**Computed ionisation energy, minimum direct gap and electron affinity for a set of films with (110) faces**

The following table gives calculated values for the ionisation energy, minimum direct gap and electron affinity of 11 films with (110) faces. The calculations were carried out in CP2K with LDA. The geometry of each crystal was fixed in advance by a relaxation with r2SCAN.

```
crystal       crystal structure    film  ionisation energy (eV)  minimum direct gap (eV)  electron affinity (eV)
ZnSiP2(110)               I-42d   5.7 Å                   5.628                     0.27                   5.357
ZnO(110)            zinc blende   9.7 Å                   6.281                     1.12                   5.159
InAgSe2(110)              I-42d   8.6 Å                   5.774                     1.01                   4.763
MgSnAs2(110)              I-42d   6.5 Å                   5.224                     0.54                   4.741
CuInS2(110)               I-42d   5.8 Å                   5.408                     0.91                   4.493
Zn2CdS3(110)             Cmc2_1  17.5 Å                   6.046                     1.76                   4.285
ZnS(110)            zinc blende   7.6 Å                   6.097                     2.36                   3.736
ZrO2(110)              I4_1/amd   7.1 Å                   6.236                     3.15                   3.089
AlN(110)            zinc blende  18.6 Å                   5.810                     2.81                   3.062
RbKIBr(110)              P4/mmm   3.5 Å                   5.807                     3.89                   1.919
Cs2SiF6(110)              Fm-3m  12.5 Å                   7.995                     6.45                   1.543
```

The minimum direct gap ranges from 0.27 eV for ZnSiP2(110) to 6.45 eV for Cs2SiF6(110). In most cases, a crystal whose electron affinity is larger has a minimum direct gap that is smaller. The tendency does not hold for every pair. Compare ZnO(110) and MgSnAs2(110): ZnO(110) has the larger electron affinity (5.159 eV against 4.741 eV), while its minimum direct gap is larger (1.12 eV against 0.54 eV).